Results for crystals of space group P6_3/mmc: volume per atom and density

Below are 8 crystals of space group P6_3/mmc. Their volume per atom and density come from calculations with PBEsol, run in VASP 6.6.1. The mean atomic mass follows from the formula alone. No calculation of the crystal is needed for it.

| crystal | mean atomic mass (u) | volume per atom (Å³) | density (g/cm³) |
|---|---|---|---|
| Li2InPb | 84 | 24.175 | 5.8 |
| LiAg3 | 83 | 15.991 | 8.6 |
| Nb2Co3Ru | 77 | 12.925 | 9.9 |
| Nb2Co3Ni | 70 | 12.258 | 9.5 |
| NbSnS2 | 69 | 20.339 | 5.6 |
| Sc2In | 68 | 22.302 | 5.1 |
| Zr3C2 | 60 | 15.467 | 6.4 |
| MgS2 | 29 | 20.232 | 2.4 |

For the volume per atom, the two ends of the range are Li2InPb and Nb2Co3Ni. Li2InPb sits at the top with 24.175 Å³, and Nb2Co3Ni sits at the bottom with 12.258 Å³. On the whole, a higher density goes with a smaller volume per atom in this table. A few crystals may not follow this. Not every pair fits. Compare Li2InPb (density 5.8 g/cm³, volume per atom 24.175 Å³) with MgS2 (density 2.4 g/cm³, volume per atom 20.232 Å³). The density is higher for Li2InPb, and yet the volume per atom is larger. Compare Li2InPb with MgS2. The atoms of Li2InPb occupy more space, but they are heavier on average: 84 u against 29 u. Since density is the mean atomic mass over the volume per atom, Li2InPb ends up denser. For the volume per atom, a mean of 15.174 Å³ holds for the 3 crystals that contain niobium, and a mean of 19.633 Å³ for the others.